### Computed distance to the site's neighbours and change in volume per atom for gallium-doped crystals

For 7 gallium-doped crystals I computed the distance to the site's neighbours and change in volume per atom with CHGNet 0.3.0. The calculations were carried out in the chgnet package, and the table summarizes the results.

| crystal | crystal structure | defect | mean distance to neighbours (Å) | change in volume (%) |
|---|---|---|---|---|
| Mg3BN3 | P6_3/mmc | Ga-doped, cell of 56 atoms | 1.76 | 1.9 |
| SiGeO4 | Cmmm | Ga-doped, cell of 24 atoms | 1.95 | 0.9 |
| Si3Ge2 | Cm | Ga-doped, cell of 30 atoms | 2.48 | 0.6 |
| Zn5HgTeS5 | P3m1 | Ga-doped, cell of 36 atoms | 2.34 | 0.3 |
| SnC | wurtzite | Ga-doped, −0.75% biaxial strain in the (0001) plane, cell of 36 atoms | 2.10 | −0.8 |
| TiFe2Sn | Heusler | Ga-doped, cell of 32 atoms | 2.53 | −1.0 |
| In2S3 | R-3c | Ga-doped, cell of 30 atoms | 2.50 | −1.8 |

Crystals with a larger change in volume per atom tend to have a smaller distance to the site's neighbours, although the trend is not strict. I find a departure from this tendency in Ga-doped Si3Ge2 and Ga-doped SnC. The change in volume per atom is 0.6 % for Ga-doped Si3Ge2 and −0.8 % for Ga-doped SnC, so it is larger for Ga-doped Si3Ge2, yet the distance to the site's neighbours of Ga-doped Si3Ge2, 2.48 Å, is larger than the 2.10 Å of Ga-doped SnC. I find the largest change in volume per atom for Ga-doped Mg3BN3 (1.9 %) and the smallest change in volume per atom for Ga-doped In2S3 (−1.8 %).